## Data set of crystals of two elements: refractive index and Young's modulus

The table below gives refractive index and Young's modulus for 12 crystals of two elements, calculated with LDA using Quantum ESPRESSO 7.5.

```
crystal    structure  long-wavelength refractive index  Young's modulus (GPa)
ZnS      zinc blende                               2.5                   97.3
BP       zinc blende                               3.0                  382.5
AlN      zinc blende                               2.1                  310.7
AlN         wurtzite                               2.1                  310.9
LiF        rock salt                               1.5                  151.0
BP          wurtzite                               3.0                  383.5
CdF2        fluorite                               1.7                   98.5
LiI        rock salt                               2.1                   42.1
CaF2        fluorite                               1.5                  123.3
AlSb     zinc blende                               3.4                   76.9
CaTe       rock salt                               2.7                   69.5
LiBr       rock salt                               1.9                   54.2
```

The highest Young's modulus here is that of BP (wurtzite), 383.5 GPa, and the lowest is that of LiI, 42.1 GPa. The Young's modulus and the refractive index do not follow each other in any clear way here. ZnS (97.3 GPa) and CdF2 (98.5 GPa) are close in Young's modulus, but their refractive indices differ clearly, at 2.5 and 1.7.